### Volume per atom and density of crystals that contain aluminium

For 17 crystals that contain aluminium, the volume per atom and density given below were obtained from PBEsol calculations performed in GPAW 26.7.0. The column for mean atomic mass is derived from the formula and does not depend on the calculations.

| crystal | volume per atom (Å³) | density (g/cm³) | mean atomic mass (u) |
|---|---|---|---|
| AlGa3In2Sb2As4 (C2) | 26.530 | 5.26 | 84.1 |
| Mn2AlAu (P4/mmm) | 14.639 | 9.47 | 83.5 |
| Al2In2SbAs3 (Amm2) | 26.827 | 4.88 | 78.8 |
| Nb3Al (R-3m) | 16.986 | 7.47 | 76.4 |
| AlInAs2 (I-42d) | 25.290 | 4.79 | 72.9 |
| Al2CuRh (P3m1) | 14.018 | 6.53 | 55.1 |
| AlCu3 (P6_3/mmc) | 12.079 | 7.48 | 54.4 |
| AlAs (Cmcm) | 18.102 | 4.67 | 51.0 |
| BaAl2PbO6 (I-42m) | 11.202 | 7.33 | 49.4 |
| AlHSe2 (Pnma) | 19.268 | 4.01 | 46.5 |
| Al4Co3Ni (R3) | 11.883 | 6.00 | 42.9 |
| Al6NiCu2 (P-3m1) | 15.484 | 4.14 | 38.6 |
| Al4CoCu (I422) | 13.937 | 4.58 | 38.4 |
| NbAl10Co (R-3) | 15.217 | 3.83 | 35.1 |
| VAl3 (I4/mmm) | 14.490 | 3.78 | 33.0 |
| Al6Ni (Cmcm) | 15.194 | 3.44 | 31.5 |
| ScAlO3 (R3c) | 9.805 | 4.06 | 24.0 |

A higher density generally goes with a higher mean atomic mass in this set. AlCu3 and AlGa3In2Sb2As4 run counter to this trend. The density is 7.48 g/cm³ for AlCu3 and 5.26 g/cm³ for AlGa3In2Sb2As4, whereas the mean atomic mass is 54.4 u and 84.1 u, so that the mean atomic mass of AlCu3 is lower despite its higher density. AlGa3In2Sb2As4 has heavier atoms than AlCu3 and is nonetheless less dense. The explanation is its larger volume per atom, 26.530 Å³ against 12.079 Å³, since density is the mean atomic mass over the volume per atom. The lowest density in the table is that of Al6Ni (3.44 g/cm³), and the highest density is that of Mn2AlAu (9.47 g/cm³).